Calculated Fermi velocity and density of states near the Fermi level for crystals that contain tantalum

We calculated the Fermi velocity and density of states near the Fermi level of 11 crystals that contain tantalum with SCAN, using VASP 6.6.1. The table collects the results. Before these calculations, the structures had been relaxed with PBE. The column with the mean atomic mass needs no calculation. The formula fixes it.

```json
[
  {"crystal": "TaNbC2", "structure": "P4/mmm", "mean Fermi velocity (×10⁵ m/s)": 9.0, "mean atomic mass (u)": 74.47, "DOS within 0.2 eV of the Fermi level (states/eV per atom)": 0.33},
  {"crystal": "TaSiGe", "structure": "I4mm", "mean Fermi velocity (×10⁵ m/s)": 7.9, "mean atomic mass (u)": 93.89, "DOS within 0.2 eV of the Fermi level (states/eV per atom)": 0.27},
  {"crystal": "TaWC2", "structure": "P-6m2", "mean Fermi velocity (×10⁵ m/s)": 6.8, "mean atomic mass (u)": 97.20, "DOS within 0.2 eV of the Fermi level (states/eV per atom)": 0.37},
  {"crystal": "TaMo", "structure": "R-3m", "mean Fermi velocity (×10⁵ m/s)": 6.0, "mean atomic mass (u)": 138.45, "DOS within 0.2 eV of the Fermi level (states/eV per atom)": 0.89},
  {"crystal": "TaNbB2", "structure": "P4/mmm", "mean Fermi velocity (×10⁵ m/s)": 5.4, "mean atomic mass (u)": 73.87, "DOS within 0.2 eV of the Fermi level (states/eV per atom)": 0.18},
  {"crystal": "Ta2ZnGe", "structure": "Pmmm", "mean Fermi velocity (×10⁵ m/s)": 5.4, "mean atomic mass (u)": 124.98, "DOS within 0.2 eV of the Fermi level (states/eV per atom)": 0.46},
  {"crystal": "TaNbGe2", "structure": "P4/mmm", "mean Fermi velocity (×10⁵ m/s)": 5.4, "mean atomic mass (u)": 104.78, "DOS within 0.2 eV of the Fermi level (states/eV per atom)": 0.67},
  {"crystal": "TiTaAg2", "structure": "P4/mmm", "mean Fermi velocity (×10⁵ m/s)": 5.0, "mean atomic mass (u)": 111.14, "DOS within 0.2 eV of the Fermi level (states/eV per atom)": 0.70},
  {"crystal": "TaCrN2", "structure": "P3m1", "mean Fermi velocity (×10⁵ m/s)": 4.0, "mean atomic mass (u)": 65.24, "DOS within 0.2 eV of the Fermi level (states/eV per atom)": 0.38},
  {"crystal": "TaNbCN", "structure": "Pmm2", "mean Fermi velocity (×10⁵ m/s)": 3.8, "mean atomic mass (u)": 74.97, "DOS within 0.2 eV of the Fermi level (states/eV per atom)": 0.53},
  {"crystal": "TaSiC2", "structure": "R3m", "mean Fermi velocity (×10⁵ m/s)": 3.7, "mean atomic mass (u)": 58.26, "DOS within 0.2 eV of the Fermi level (states/eV per atom)": 0.37}
]
```

Crystals with a higher density of states near the Fermi level mostly have a higher mean atomic mass too. TaSiGe and TaCrN2 are one counterexample. The density of states near the Fermi level of TaCrN2 (0.38 states/eV per atom) is higher than that of TaSiGe (0.27 states/eV per atom), but the mean atomic mass of TaCrN2 (65.24 u) is lower than that of TaSiGe (93.89 u). The density of states near the Fermi level ranges from 0.18 states/eV per atom for TaNbB2 up to 0.89 states/eV per atom for TaMo.